Comparing crystals of space group C2/m by mean nearest-neighbour distance and Poisson's ratio

This page gives calculated mean nearest-neighbour distance and Poisson's ratio for 6 crystals of space group C2/m. The calculations were done in VASP at the rev-vdW-DF2 level.

| crystal | mean nearest-neighbour distance (Å) | Poisson's ratio |
|---|---|---|
| AgAuS2 | 2.4055 | 0.3544 |
| Bi2Te2O | 2.8305 | 0.3041 |
| GaInS2 | 2.3900 | 0.2494 |
| Sn2H2Se | 2.1346 | 0.2453 |
| Sb2TeSe2 | 2.8835 | 0.2450 |
| Sb2Te2Se3 | 2.7752 | 0.2303 |

For these crystals, knowing the Poisson's ratio tells you little about the mean nearest-neighbour distance. Crystals that contain selenium (3 of them) have a mean Poisson's ratio of 0.2402, compared with 0.3026 for the others. GaInS2 and Sb2TeSe2 have nearly the same Poisson's ratio (0.2494 and 0.2450), but clearly different mean nearest-neighbour distances (2.3900 Å and 2.8835 Å).